A look at gap between filled and empty levels, maximum atomic spin moment and outward shift of the neighbours in zirconium vacancies

For 9 zirconium vacancies, we calculated the gap between filled and empty levels, maximum atomic spin moment and outward shift of the neighbours. The calculations used PBEsol and were carried out in the unnamed code.

| crystal | crystal structure | defect | gap between filled and empty levels (eV) | max. spin moment of an atom (μB) | mean outward shift of neighbours (Å) |
|---|---|---|---|---|---|
| Zr2HfTiO8 | C222 | Zr vacancy, cell of 35 atoms | 0.05 | 0.7 | 0.23 |
| ZrHfO4 | P-4m2 | Zr vacancy, cell of 23 atoms | 0.15 | 0.6 | 0.06 |
| ZrO2 | P4_2/nmc | Zr vacancy, cell of 47 atoms | 0.12 | 0.6 | 0.09 |
| Ba4Zr3SnO12 | P4/mmm | Zr vacancy (site 1 of 2), cell of 39 atoms | 0.00 | 0.5 | 0.07 |
| Y2Zr2O7 | Fd-3m | Zr vacancy, cell of 43 atoms | 0.00 | 0.5 | 0.13 |
| Zr2SN2 | P6_3/mmc | Zr vacancy, cell of 39 atoms | 0.00 | 0.4 | 0.14 |
| Sr2ZrTiO6 | I4/m | Zr vacancy, cell of 39 atoms | 0.00 | 0.4 | 0.03 |
| Ce2ZrS6 | P-3m1 | Zr vacancy, cell of 35 atoms | 0.00 | 0.3 | 0.19 |
| ZrHfSi2O8 | I-4m2 | Zr vacancy, cell of 47 atoms | 0.00 | 0.2 | 0.14 |

Sorting the crystals by outward shift of the neighbours does not sort them by gap between filled and empty levels in any recognisable way. Of all the crystals here, the Zr vacancy in Zr2HfTiO8 has the largest outward shift of the neighbours, at 0.23 Å. The Zr vacancy in Sr2ZrTiO6 has the smallest, at 0.03 Å.